Point defects in crystals that contain gallium: change in volume per atom and distance to the site's neighbours

The table lists change in volume per atom and distance to the site's neighbours for 17 point defects in crystals that contain gallium. All values were calculated with PBE in the unnamed code.

| crystal | crystal structure | defect | change in volume (%) | mean distance to neighbours (Å) |
|---|---|---|---|---|
| AlGa5N6 | P3m1 | Ge-doped, cell of 48 atoms | 0.794 | 1.932 |
| GaN | wurtzite | W-doped, +0.75% biaxial strain in the (0001) plane, cell of 36 atoms | 1.073 | 2.004 |
| AlGaO3 | R-3 | 7.14% Zn | 0.771 | 2.063 |
| GaIn5N6 | Pmm2 | O-doped, cell of 24 atoms | 0.840 | 2.235 |
| Ga2MoO6 | P4_2/mnm | Cd-doped, cell of 36 atoms | 4.285 | 2.242 |
| Sc3GaN4 | R-3m | O-doped, cell of 32 atoms | -0.043 | 2.271 |
| GaIn3As2P2 | R3m | Si-doped, cell of 32 atoms | -0.454 | 2.500 |
| AlGa3P4 | Amm2 | In-doped, cell of 32 atoms | 1.498 | 2.530 |
| GaB2Sb2As | P3m1 | Si-doped, cell of 24 atoms | 4.427 | 2.548 |
| GaInAsP | C222 | 25% Ge, −2.4% biaxial strain in the (110) plane | 0.992 | 2.591 |
| AlGa3Sb2P2 | Cm | Sn-doped, cell of 32 atoms | -0.172 | 2.617 |
| Ga4Sb2AsP | Pm | Se-doped, cell of 32 atoms | 1.772 | 2.624 |
| Ga7Sb3As4 | R3 | Se-doped, cell of 28 atoms | 1.286 | 2.625 |
| GaInAs2 | Amm2 | Hg-doped, cell of 32 atoms | 1.257 | 2.644 |
| GaIn3As4 | R3m | Sn-doped, cell of 32 atoms | 1.486 | 2.714 |
| AlGaBi2 | Cm | Sb-doped, cell of 24 atoms | -0.877 | 2.724 |
| AlGaInBSb4 | Cm | Pb-doped, cell of 32 atoms | 2.291 | 2.948 |

Si-doped GaB2Sb2As has the largest change in volume per atom in the table, 4.427 %. Sb-doped AlGaBi2 has the smallest, -0.877 %. Here the distance to the site's neighbours varies without a clear connection to the change in volume per atom.